### Band gap, electron affinity and ionisation energy of films with (11-20) faces

Calculated with TPSS in VASP 6.6.1: band gap, electron affinity and ionisation energy for 12 films with (11-20) faces. Geometries come from an earlier relaxation with PBE.

| crystal | crystal structure | film | band gap (eV) | electron affinity (eV) | ionisation energy (eV) |
|---|---|---|---|---|---|
| LiBiO3(11-20) | R-3c | 10.9 Å | 0.17 | 7.212 | 7.4 |
| GaInAs2(11-20) | R3m | 8.4 Å | 1.04 | 3.923 | 5.0 |
| Mg2PCl(11-20) | P3m1 | 7.9 Å | 1.76 | 3.243 | 5.0 |
| SiGe(11-20) | P3m1 | 7.9 Å, H-capped | 1.27 | 3.391 | 4.7 |
| Zn2TeSe(11-20) | P3m1 | 8.4 Å | 2.03 | 3.559 | 5.6 |
| AlGaIn2N4(11-20) | P3m1 | 8.4 Å | 0.84 | 4.429 | 5.3 |
| HgGeAsN(11-20) | P3m1 | 3.9 Å | 1.68 | 3.524 | 5.2 |
| AlSb(11-20) | wurtzite | 8.8 Å | 1.36 | 3.745 | 5.1 |
| Pb2TeSe(11-20) | R-3m | 9.0 Å | 1.14 | 3.670 | 4.8 |
| Al2AsP(11-20) | R3m | 11.9 Å | 1.19 | 4.364 | 5.6 |
| SnC(11-20) | wurtzite | 5.4 Å, H-capped | 3.01 | 2.021 | 5.0 |
| ZnTe(11-20) | wurtzite | 8.7 Å | 2.19 | 3.243 | 5.4 |

A larger band gap generally goes with a smaller electron affinity here, though not in every case. Zn2TeSe(11-20) and SiGe(11-20) go against this: Zn2TeSe(11-20) has the larger band gap (2.03 eV against 1.27 eV) but the larger electron affinity (3.559 eV against 3.391 eV). Of all entries, SnC(11-20) has the largest band gap, 3.01 eV, and LiBiO3(11-20) the smallest band gap, 0.17 eV.